Effective hole mass and band gap for a set of sheets that contain sulfur

We used VASP with r2SCAN to calculate the effective hole mass and band gap of 8 sheets that contain sulfur. The table shows the values. The crystal structures had been relaxed beforehand with PBE+D3(BJ).

\begin{tabular}{lrrr}
\hline
crystal & form & hole mass (mₑ) & band gap (eV) \\
\hline
SnSeS & 4 layers & 0.453 & 0.735 \\
WSeS & single layer & 0.471 & 1.942 \\
HfS2 & 2 layers & 0.276 & 1.475 \\
WMoSeS3 & single layer & 0.514 & 1.903 \\
Pd3P2S8 & 3 layers & 1.215 & 1.740 \\
Hf3Se2S4 & 2 layers & 0.238 & 1.060 \\
PtS2 & 3 layers & 0.898 & 0.704 \\
SiPbCS & 2 layers & 0.461 & 0.468 \\
\hline
\end{tabular}

WSeS has the largest band gap, at 1.942 eV, and SiPbCS the smallest, at 0.468 eV. In this set, the band gap does not follow the effective hole mass in any clear way.